This entry lists 7 films with (110) faces that contain magnesium together with their work function and mean nearest-neighbour distance, which I obtained from PBEsol calculations in SIESTA 5.4.2.

| crystal | crystal structure | film | work function (eV) | mean nearest-neighbour distance (Å) |
|---|---|---|---|---|
| LaMg3(110) | Fm-3m | 5.3 Å | 2.8 | 3.209 |
| CaLiMg2(110) | P4/mmm | 10.2 Å | 2.4 | 3.071 |
| LiMg(110) | CsCl type | 19.4 Å | 3.2 | 2.935 |
| LiMgSn(110) | half-Heusler | 4.5 Å | 3.1 | 2.870 |
| MgScAg2(110) | – | 10 Å, Mg at the surface | 3.5 | 2.848 |
| Li4MgAg2Pb(110) | – | 9 Å, Mg at the surface | 3.1 | 2.762 |
| MgPd(110) | CsCl type | 6.8 Å | 3.9 | 2.676 |

- Of all entries, MgPd(110) comes out with the largest work function (3.9 eV), while CaLiMg2(110) has the smallest (2.4 eV).
- On the whole, the work function is smaller where the mean nearest-neighbour distance is larger.
- An exception I find is LiMg(110), whose mean nearest-neighbour distance (2.935 Å) is larger than that of Li4MgAg2Pb(110) (2.762 Å) while its work function (3.2 eV) is larger than that of Li4MgAg2Pb(110) (3.1 eV).
- Mean work function: 3.0 eV over the 4 crystals that contain lithium, 3.4 eV over the rest.